### Point defects in crystals that contain tin: calculated outward shift of the neighbours and defect formation energy

This table collects calculated outward shift of the neighbours and defect formation energy for 13 point defects in crystals that contain tin, obtained with PBEsol in VASP 6.6.1.

| crystal | crystal structure | defect | mean outward shift of neighbours (Å) | defect formation energy (eV) |
|---|---|---|---|---|
| Si7Sn2C | Cm | Sn vacancy (site 2 of 2), cell of 29 atoms | -0.624 | 1.10 |
| Si7Sn | Amm2 | Sn vacancy, cell of 31 atoms | -0.383 | 2.29 |
| MgSn2Br6 | P-31m | Mg-on-Sn antisite, cell of 27 atoms | -0.249 | -2.06 |
| Si3GeSnC3 | Cm | Ge vacancy, cell of 31 atoms | -0.210 | 1.45 |
| Si3Sn3N8 | C2 | Sn vacancy (site 2 of 2), cell of 27 atoms | -0.097 | 7.85 |
| CdSnTeSe | R3m | Se vacancy, cell of 27 atoms | -0.077 | 2.04 |
| SiSn3C4 | P-43m | C vacancy, cell of 31 atoms | -0.050 | 1.50 |
| GeSn5N8 | F-43m | N vacancy (next to 4 Sn), cell of 27 atoms | -0.017 | 1.51 |
| MgZnSnO4 | Imma | O vacancy (next to 1 Mg, 2 Sn and 1 Zn), cell of 27 atoms | 0.012 | 4.55 |
| SiSnC2 | P3m1 | C vacancy (next to 1 Si), cell of 31 atoms | 0.035 | 0.76 |
| In2CdSnO4 | Pmm2 | In-on-Sn antisite, cell of 32 atoms | 0.049 | 0.07 |
| Ni3Sn | Cu3Au type | Sn-on-Ni antisite, cell of 32 atoms | 0.061 | 1.28 |
| Si4SnC5 | P3m1 | Si vacancy (site 2 of 4), cell of 29 atoms | 0.317 | 7.53 |

Of all entries, the Sn vacancy in Si3Sn3N8 has the highest defect formation energy (7.85 eV) and the Mg-on-Sn antisite in MgSn2Br6 the lowest defect formation energy (-2.06 eV). The defect formation energy and the outward shift of the neighbours appear unrelated across these crystals. All defects are neutral. Their energies refer to atoms exchanged with the pure elements.